**Calculated mean nearest-neighbour distance, electron affinity, surface energy and band gap of films with (10-11) faces that contain oxygen**

What follows is a table of 6 films with (10-11) faces that contain oxygen with their mean nearest-neighbour distance, electron affinity, surface energy and band gap, each value calculated with PBEsol in Quantum ESPRESSO 7.5.

```
crystal         crystal structure   film  mean nearest-neighbour distance (Å)  electron affinity (eV)  surface energy (J/m²)  band gap (eV)
TiZnO3(10-11)                 R-3  8.4 Å                                1.856                     4.0                   1.16          2.762
TiO2(10-11)                P3_121  3.9 Å                                1.864                     4.8                   0.54          2.709
CdTiO3(10-11)                 R-3  8.7 Å                                1.907                     3.6                   1.09          2.642
GaInO3(10-11)                 R-3  8.6 Å                                1.922                     5.2                   1.65          1.262
SrSb2O6(10-11)              P-31m  7.0 Å                                2.016                     4.4                   0.88          2.271
La2SO2(10-11)               P-3m1  6.2 Å                                2.446                     1.8                   0.59          3.113
```

The band gap ranges from 1.262 eV for GaInO3(10-11) up to 3.113 eV for La2SO2(10-11). The band gap and the electron affinity broadly run against each other here, so that a larger band gap usually comes with a smaller electron affinity. An example that does not follow the pattern is TiZnO3(10-11), whose band gap of 2.762 eV exceeds the 2.642 eV of CdTiO3(10-11), while the electron affinity of TiZnO3(10-11) (4.0 eV) is larger than that of CdTiO3(10-11) (3.6 eV).